We calculated the minimum direct gaps of 7 crystals with the cubic perovskite structure that contain oxygen with WC, using FLEUR, and the results are listed below. The geometries come from an earlier relaxation with PBEsol. The mean atomic mass does not come out of the calculations but follows from the chemical formula.

```
crystal  mean atomic mass (u)  minimum direct gap (eV)
BaTiO3                     47                      1.9
SrSnO3                     51                      2.1
HfPbO3                     87                      2.4
GeSnO3                     48                      2.4
LaAlO3                     43                      3.5
SrZrO3                     45                      3.6
CaZrO3                     36                      3.6
```

If you compare pairs of crystals, the one with the higher mean atomic mass mostly has the smaller minimum direct gap. Not every pair follows this. For HfPbO3 the mean atomic mass is 87 u and the minimum direct gap is 2.4 eV. For BaTiO3 they are 47 u and 1.9 eV. So the higher mean atomic mass here comes with the larger minimum direct gap.